# Results for crystals that contain potassium: transverse speed of sound, formation energy and elastic constant C11

Calculated transverse speed of sound, formation energy and elastic constant C11 (method PET-OMAD-S, code UPET) are tabulated for 9 crystals that contain potassium.

```
crystal      structure  transverse speed of sound (km/s)  formation energy (eV/atom)  C11 (GPa)
KZnP          P6_3/mmc                              2.92                     -0.4483     119.28
K2S       antifluorite                              2.39                     -1.0863      35.66
K2Na3Cl5        I4/mmm                              2.36                     -1.8675      35.06
K2HCl             R-3m                              2.33                     -1.0946      26.42
KMgSb           P4/nmm                              2.09                     -0.6019      50.95
K3SbS3             R3c                              1.94                     -0.9775      41.38
K3Cu3As2          R-3m                              1.84                     -0.2619      44.65
CsKMgTe2         P-4m2                              1.42                     -0.7233      30.12
CsKIBr            P4mm                              1.30                     -1.7180      19.23
```

K3Cu3As2 has the highest formation energy in the table (-0.2619 eV/atom), and K2Na3Cl5 has the lowest formation energy (-1.8675 eV/atom). A higher elastic constant C11 mostly goes with a higher formation energy. K2S has a higher elastic constant C11 than CsKMgTe2, 35.66 GPa against 30.12 GPa, but a lower formation energy, -1.0863 eV/atom against -0.7233 eV/atom. This runs against the trend. K2S and K2Na3Cl5 are close in elastic constant C11, at 35.66 GPa and 35.06 GPa, yet their formation energy differs markedly, -1.0863 eV/atom for K2S and -1.8675 eV/atom for K2Na3Cl5.